# Maximum atomic spin moments for a set of crystals that contain zinc

The following table covers 8 crystals that contain zinc. The maximum atomic spin moments given there were calculated in GPAW with RPBE. The calculations used crystal structures that had previously been relaxed with PBEsol. The mean atomic mass in the table is not a result of the calculations. It follows directly from the formula.

| crystal | structure | max. spin moment of an atom (μB) | mean atomic mass (u) |
|---|---|---|---|
| Mg2ZnCuO4 | Pm | 0.57 | 30.19 |
| ZnFe5O8 | F-43m | 3.37 | 33.76 |
| ZnFe2Co3O8 | Imm2 | 2.25 | 34.42 |
| ZnCo5O8 | F-43m | 2.27 | 34.86 |
| ZnFe4GeO8 | F-43m | 3.78 | 34.96 |
| Mn4ZnCdO8 | F222 | 3.48 | 37.54 |
| MnZnS2 | Cm | 3.96 | 46.11 |
| ZnCo2Sn | P4/mmm | 0.27 | 75.49 |

Across these crystals, the maximum atomic spin moment and the mean atomic mass vary without any clear relation to each other. The largest maximum atomic spin moment belongs to MnZnS2 (3.96 μB), and the smallest maximum atomic spin moment to ZnCo2Sn (0.27 μB).